Table of electron affinity and ionisation energy for films with (11-20) faces that contain oxygen

This section collects electron affinity and ionisation energy for 8 films with (11-20) faces that contain oxygen. All values are my own revTPSS results from VASP 6.6.1. Before these calculations, I relaxed all structures with PBE.

```
crystal           crystal structure                     film  electron affinity (eV)  ionisation energy (eV)
CdMoSnO6(11-20)                P312                   10.7 Å                     5.4                     7.4
MgScGaO4(11-20)                 R3m                    6.7 Å                     2.6                     5.8
LaInCu2O4(11-20)                  –   8 Å, In at the surface                     3.6                     5.0
LiCoO2(11-20)                P6_3mc                    7.1 Å                     4.4                     4.4
YAlO3(11-20)                      –   11 Å, O at the surface                     2.3                     6.5
Ba2SO(11-20)                   P3m1                    9.2 Å                     1.5                     3.9
Y2Al2SeO5(11-20)                  –  11 Å, Se at the surface                     4.3                     7.1
LaCuO2(11-20)                     –   8 Å, La at the surface                     1.4                     3.6
```

The ionisation energy is highest for CdMoSnO6(11-20) and lowest for LaCuO2(11-20). On the whole, the ionisation energy rises with the electron affinity, though not for every pair. The tendency does not hold for LiCoO2(11-20) and YAlO3(11-20). Although LiCoO2(11-20) has the larger electron affinity, 4.4 eV compared with 2.3 eV, its ionisation energy of 4.4 eV is lower than the 6.5 eV of YAlO3(11-20).